For 16 crystals of three elements, the band gaps were calculated in GPAW at the GLLB-SC level and are listed in the table. Structure relaxation was done earlier, with PBEsol. Mean atomic masses come directly from the formulas, not from the calculations.

\begin{tabular}{lrrr}
\hline
crystal & structure & band gap (eV) & mean atomic mass (u) \\
\hline
ZrHfO4 & P-4m2 & 7.4 & 55.62 \\
Ga2CdSe4 & P1 & 1.5 & 81.11 \\
ZnGa2Se4 & Ama2 & 1.7 & 74.39 \\
Mg3CdS4 & P-43m & 4.9 & 39.20 \\
CaMg2Bi2 & P-3m1 & 1.4 & 101.33 \\
Zn3P2O8 & P2\_1/c & 6.4 & 29.70 \\
PbZrO3 & cubic perovskite & 4.6 & 69.28 \\
KNbO3 & Amm2 & 4.1 & 36.00 \\
BiSeCl & Pnma & 2.8 & 107.80 \\
Ta2Cd2O7 & Fd-3m & 4.1 & 63.52 \\
CsCdBr3 & P6\_3/mmc & 5.0 & 97.01 \\
Si5GeN8 & I-4 & 5.8 & 23.22 \\
Mg2ZnS3 & P-3m1 & 3.2 & 35.03 \\
Al3AsP2 & C222 & 2.4 & 36.30 \\
Tl2SnSe3 & P-1 & 1.4 & 127.40 \\
SrCaF4 & R-3m & 12.8 & 33.95 \\
\hline
\end{tabular}

Averaged over the 4 crystals that contain selenium, the band gap is 1.8 eV. For the rest it is 5.2 eV. The mean atomic mass mostly runs against the band gap. A crystal whose band gap is larger usually has a lower mean atomic mass. CsCdBr3 goes against this tendency. Its band gap is larger than that of Al3AsP2 (5.0 eV against 2.4 eV), yet its mean atomic mass is higher (97.01 u against 36.30 u).